# Computed formation energy, density and net spin moment per atom of selected crystals that contain tantalum

The table lists the formation energy, density and net spin moment per atom of 9 crystals that contain tantalum, as calculated at the PBE level with VASP. Unlike the other quantities, the mean atomic mass follows from the composition alone and was not obtained from the calculations.

| crystal | formation energy (eV/atom) | density (g/cm³) | net moment per atom (μB) | mean atomic mass (u) |
|---|---|---|---|---|
| TaNb2VS8 (Cmmm) | -0.855 | 4.678 | 0.149 | 56.18 |
| Ti2TaNbO8 (C2/m) | -2.841 | 6.035 | 0.120 | 41.47 |
| TaNbV2O8 (Imm2) | -2.580 | 6.231 | 0.333 | 41.98 |
| TaNb2VSe8 (Cmmm) | -0.616 | 6.258 | 0.143 | 87.46 |
| SrNdTaZnO6 (F-43m) | -2.645 | 7.328 | 0.300 | 57.42 |
| Ba2TaFeO6 (Fm-3m) | -2.594 | 7.362 | 0.500 | 60.74 |
| TaVO4 (P2_1) | -2.556 | 7.809 | 0.333 | 49.31 |
| HfTa2NiO8 (P2) | -2.665 | 8.568 | 0.167 | 60.59 |
| ScTaFe4 (P6_3mc) | -0.218 | 9.180 | 0.970 | 74.88 |

The extremes of the density are given by ScTaFe4 with 9.180 g/cm³ at the upper end and by TaNb2VS8 with 4.678 g/cm³ at the lower end. A tendency is observed for the density to be higher where the net spin moment per atom is larger. TaNbV2O8 goes against this: its net spin moment per atom is larger than that of HfTa2NiO8 (0.333 μB against 0.167 μB), yet its density is lower (6.231 g/cm³ against 8.568 g/cm³).